Calculated values of change in volume per atom and distance to the site's neighbours are reported here for 8 aluminium-doped crystals that contain iron. They were obtained with UPET 0.3.1 at the PET-OMat-S level.

\begin{tabular}{lrrrr}
\hline
crystal & crystal structure & defect & change in volume (\%) & mean distance to neighbours (Å) \\
\hline
ScFe2BiO6 & R3 & Al-doped, cell of 40 atoms & -1.35 & 1.89 \\
FeCu2SnS4 & Fmm2 & Al-doped, cell of 32 atoms & -1.89 & 2.30 \\
Fe3Si & Fm-3m & Al-doped, cell of 32 atoms & 0.92 & 2.47 \\
FeCo & CsCl type & Al-doped, cell of 32 atoms & 0.24 & 2.49 \\
FeNiAs4 & R-3m & Al-doped, cell of 24 atoms & 3.86 & 2.66 \\
Fe2CoPd & P4/mmm & Al-doped, cell of 32 atoms & 0.25 & 2.68 \\
ScTaFe2 & Heusler & Al-doped, cell of 32 atoms & 1.36 & 2.73 \\
Zr2Fe & I4/mcm & Al-doped, cell of 24 atoms & 1.74 & 2.84 \\
\hline
\end{tabular}

Al-doped FeNiAs4 shows the largest change in volume per atom of all entries, 3.86 %. At the other end of the range lies Al-doped FeCu2SnS4, with -1.89 %. The change in volume per atom and the distance to the site's neighbours are positively correlated in this set, in that a larger change in volume per atom usually goes together with a larger distance to the site's neighbours. The trend does not hold for Al-doped FeNiAs4 and Al-doped ScTaFe2. The change in volume per atom is larger for Al-doped FeNiAs4 (3.86 %) than for Al-doped ScTaFe2 (1.36 %), but the distance to the site's neighbours of Al-doped FeNiAs4, 2.66 Å, is smaller than the 2.73 Å of Al-doped ScTaFe2.